Volume per atom and density of crystals of four elements

We calculated the volume per atom and density of 13 crystals of four elements with PBE, running the calculations in VASP 6.6.1. The table gathers the results. The mean atomic mass is listed for convenience. It is taken from the formula, not from the calculations.

```
crystal      structure  mean atomic mass (u)  volume per atom (Å³)  density (g/cm³)
CdHgSeS         P222_1                106.01                  28.4            6.198
RbPH2O4         P2_1/m                 22.81                  14.0            2.702
HfTiPb2O6          R3m                 73.68                  13.6            8.974
Sr3Zr2NbO9      P4/mmm                 45.48                  14.2            5.329
LuScB2O6           R-3                 33.75                  10.9            5.120
Al2GaBN4          Fmm2                 23.82                   9.6            4.103
Ba3TiNb2O9       P-3m1                 52.64                  13.8            6.345
ZrHf2MoN4         P4mm                 75.02                  11.5           10.855
Pd3BiSbSe2        C2/m                115.42                  22.0            8.731
MnFeCo9Pt         P3m1                 69.69                  11.6            9.968
Si2GeSnO8           Pm                 31.29                   9.5            5.447
K2Sr8Si3S5        Fmm2                 56.87                  30.6            3.081
Mg3Cd3Se4S2         Cm                 65.85                  27.0            4.048
```

A crystal with a higher density will, more often than not, also have a higher mean atomic mass. Si2GeSnO8 and K2Sr8Si3S5 run against this tendency. Si2GeSnO8 has the higher density of the two (5.447 g/cm³ and 3.081 g/cm³), while its mean atomic mass is lower (31.29 u and 56.87 u). The atoms of K2Sr8Si3S5 take up more room than those of Si2GeSnO8, at 30.6 Å³ against 9.5 Å³. That is why K2Sr8Si3S5 is less dense, even though its atoms are heavier. Sr3Zr2NbO9 and Mg3Cd3Se4S2 break the trend as well: Sr3Zr2NbO9 has the higher density (5.329 g/cm³ against 4.048 g/cm³), yet its mean atomic mass of 45.48 u is lower than the 65.85 u of Mg3Cd3Se4S2. Even with heavier atoms, Mg3Cd3Se4S2 ends up less dense than Sr3Zr2NbO9. The larger volume per atom explains this fully, since it is 27.0 Å³ for Mg3Cd3Se4S2 and 14.2 Å³ for Sr3Zr2NbO9. If we take only the crystals that contain sulfur, there are 3 of them, and their mean density is 4.442 g/cm³. The remaining ones come to 6.757 g/cm³.